### Calculated mean nearest-neighbour distances of crystals of space group F-43m

The mean nearest-neighbour distances shown here for 18 crystals of space group F-43m come from PBE calculations run in VASP. No calculation is needed for the mean atomic mass, since the formula fixes it.

```
crystal      mean nearest-neighbour distance (Å)  mean atomic mass (u)
CoAuPtSn                                    2.79                142.42
BaSrFeBiSe6                                 2.73                 96.36
SrTiSnPbSe6                                 2.76                 93.52
InAgIr4O8                                   2.11                 79.97
SiSnSe4                                     2.35                 77.11
TiNbCo4                                     2.49                 62.75
TaFeGePbO6                                  2.12                 61.26
NiPdRh4S8                                   2.30                 59.52
ZrMnAlCo                                    2.63                 58.02
ZnSnN2                                      2.06                 53.03
BaPbSO6                                     1.90                 52.51
HgSO4                                       1.60                 49.44
SrNbCrSnO6                                  2.15                 44.72
CaMgRh4O8                                   2.07                 43.14
LaTiAlGeO6                                  2.06                 38.24
Li5BiO                                      2.15                 37.10
Fe2CoO4                                     1.94                 33.52
GaAlN2                                      1.92                 31.18
```

CoAuPtSn comes out on top for mean nearest-neighbour distance with 2.79 Å, while HgSO4 sits at the bottom with 1.60 Å. The mean atomic mass and the mean nearest-neighbour distance mostly move together, so a higher mean atomic mass usually means a larger mean nearest-neighbour distance.

Compare InAgIr4O8 with ZrMnAlCo. Although the mean atomic mass of InAgIr4O8 is higher (79.97 u against 58.02 u), its mean nearest-neighbour distance is smaller, at 2.11 Å against 2.63 Å. The same happens with ZnSnN2 and Li5BiO: ZnSnN2 has the higher mean atomic mass, 53.03 u versus 37.10 u, while its mean nearest-neighbour distance is smaller, 2.06 Å versus 2.15 Å.